**The mean nearest-neighbour distance and band gap of crystals of space group C2/m that contain copper**

For 8 crystals of space group C2/m that contain copper, the following table gives the mean nearest-neighbour distance and band gap. All values were calculated with AM05, using SIESTA 5.4.2.

```
crystal,mean nearest-neighbour distance (Å),band gap (eV)
InCu2,2.553,0.0
Ta4Co7Cu,2.467,0.0
Co3Cu2,2.434,0.0
Li3Cu2SbO6,2.038,0.0
ScIn2Cu3O6,1.917,1.1
YSc2Cu3O6,1.910,2.5
AlIn2Cu3O6,1.903,0.6
NbCuO3,1.873,1.2
```

As a rule, though not always, the crystals whose band gap is larger are those whose mean nearest-neighbour distance is smaller. An exception is ScIn2Cu3O6: its band gap is larger than that of AlIn2Cu3O6 (1.1 eV against 0.6 eV), yet its mean nearest-neighbour distance is larger (1.917 Å against 1.903 Å).